Mean nearest-neighbour distance, effective hole mass and density across crystals of space group I4/mcm

Table entries give the mean nearest-neighbour distance, effective hole mass and density for 13 crystals of space group I4/mcm. These values come from PBEsol calculations carried out in GPAW. Unlike the other columns, the mean atomic mass comes from the formula alone.

\begin{tabular}{lrrrr}
\hline
crystal & mean nearest-neighbour distance (Å) & mean atomic mass (u) & hole mass (mₑ) & density (g/cm³) \\
\hline
TiPb3O5 & 2.1265 & 83.27 & 0.52 & 9.043 \\
Tl3SeO4F & 2.1570 & 86.12 & 0.83 & 7.854 \\
TlPbBr3 & 3.0405 & 130.26 & 0.23 & 5.926 \\
LiInTe2 & 2.9524 & 94.24 & 0.41 & 5.613 \\
NaInTe2 & 2.9803 & 98.25 & 0.46 & 5.457 \\
CsInSe2 & 2.8529 & 101.42 & 0.54 & 5.226 \\
CsPbI3 & 3.3021 & 144.16 & 0.18 & 5.086 \\
KInSe2 & 2.8174 & 77.97 & 0.77 & 4.701 \\
NaGaSe2 & 2.6280 & 62.66 & 0.59 & 4.629 \\
NaPdPSe4 & 2.3915 & 68.04 & 1.04 & 4.377 \\
Cs3CoBr5 & 2.9096 & 95.24 & 5.52 & 4.213 \\
Ca3TiO5 & 2.0619 & 27.57 & 1.27 & 3.540 \\
NaGaS2 & 2.5026 & 39.21 & 0.73 & 3.305 \\
\hline
\end{tabular}

A larger mean nearest-neighbour distance usually goes together with a smaller effective hole mass in this table. The tendency does not hold for Cs3CoBr5 and TiPb3O5. Of the two, Cs3CoBr5 has the larger mean nearest-neighbour distance, at 2.9096 Å compared with 2.1265 Å. Its effective hole mass, however, is larger: 5.52 mₑ compared with 0.52 mₑ. Among the 3 entries that contain caesium, the mean effective hole mass is 2.08 mₑ. Among the other entries, it is 0.69 mₑ.